Computed mean nearest-neighbour distance, band gap and density of crystals that contain nitrogen

For 10 crystals that contain nitrogen, the table gives the mean nearest-neighbour distance, band gap and density that GPAW 26.7.0 yields at the SCAN level. Unlike the other columns, the mean atomic mass depends only on the formula.

| crystal | structure | mean nearest-neighbour distance (Å) | band gap (eV) | mean atomic mass (u) | density (g/cm³) |
|---|---|---|---|---|---|
| ZrHf2CN2 | Pm | 2.261 | 0.000 | 81.4 | 11.3 |
| NbN | NiAs type | 2.229 | 0.000 | 53.5 | 8.3 |
| NbN | WC type | 2.224 | 0.000 | 53.5 | 8.2 |
| NaTaN2 | R-3m | 2.199 | 1.599 | 58.0 | 8.1 |
| ScN | P6_3/mmc | 2.142 | 0.861 | 29.5 | 3.7 |
| GaAlN2 | P4/mmm | 2.071 | 1.614 | 31.2 | 5.8 |
| VN | rock salt | 2.054 | 0.000 | 32.5 | 6.2 |
| AlN | rock salt | 2.019 | 5.423 | 20.5 | 4.1 |
| B4AsN3 | P3m1 | 1.613 | 0.000 | 20.0 | 4.4 |
| BN | wurtzite | 1.557 | 5.732 | 12.4 | 3.5 |

Where the band gap is larger, the density is usually lower. An exception is NaTaN2, whose band gap of 1.599 eV is larger than that of B4AsN3 (0.000 eV), while its density, 8.1 g/cm³, is higher than that of B4AsN3, 4.4 g/cm³.